## Table of maximum shift of a host atom and outward shift of the neighbours for calcium vacancies

For 12 calcium vacancies, the maximum shift of a host atom and outward shift of the neighbours given here were calculated with SevenNet-0, using SevenNet 0.13.0.

| crystal | crystal structure | defect | max. shift of a host atom (Å) | mean outward shift of neighbours (Å) |
|---|---|---|---|---|
| SrCaF4 | P4/mmm | Ca vacancy, cell of 47 atoms | 0.32 | 0.319 |
| Ca2BrN | R-3m | Ca vacancy, +2.25% biaxial strain in the (0001) plane, cell of 27 atoms | 0.28 | 0.283 |
| Ca2NF | R-3m | Ca vacancy, cell of 27 atoms | 0.31 | 0.249 |
| CaCuO2 | P4/mmm | Ca vacancy, cell of 31 atoms | 0.16 | 0.152 |
| Rb2Ca2SbAs | P4mm | Ca vacancy, +1.5% biaxial strain in the (001) plane, cell of 23 atoms | 0.41 | 0.104 |
| CaIn2O4 | spinel | Ca vacancy, cell of 27 atoms | 0.08 | 0.076 |
| CaTe | rock salt | Ca vacancy, cell of 31 atoms | 0.07 | 0.074 |
| CaGa2Sb2 | R-3m | Ca vacancy, cell of 34 atoms | 0.05 | 0.046 |
| Ca4Te3Se | Pm-3m | Ca vacancy (next to 6 Te), cell of 31 atoms | 0.05 | 0.016 |
| CaMn2Te3 | P-3m1 | Ca vacancy, cell of 23 atoms | 0.03 | 0.006 |
| CaMnSi | P4/nmm | Ca vacancy, cell of 23 atoms | 0.15 | -0.006 |
| Ca2In8Ag | P4/mmm | Ca vacancy, cell of 32 atoms | 0.13 | -0.081 |

At 0.41 Å, the maximum shift of a host atom of the Ca vacancy in Rb2Ca2SbAs is the largest listed here. The smallest value, 0.03 Å, is that of the Ca vacancy in CaMn2Te3. Taken as a whole, the table shows a tendency for the outward shift of the neighbours to be larger in crystals whose maximum shift of a host atom is larger. The Ca vacancy in Ca2In8Ag goes against this trend. Its maximum shift of a host atom is larger than that of the Ca vacancy in CaGa2Sb2, 0.13 Å against 0.05 Å. Yet its outward shift of the neighbours is smaller, -0.081 Å against 0.046 Å. The Ca vacancy in Rb2Ca2SbAs and the Ca vacancy in Ca2BrN form a further exception. The maximum shift of a host atom of the Ca vacancy in Rb2Ca2SbAs is larger (0.41 Å versus 0.28 Å), while its outward shift of the neighbours (0.104 Å) is smaller than that of the Ca vacancy in Ca2BrN (0.283 Å). Among the 3 crystals that contain tellurium, the maximum shift of a host atom averages 0.05 Å, while the others average 0.21 Å.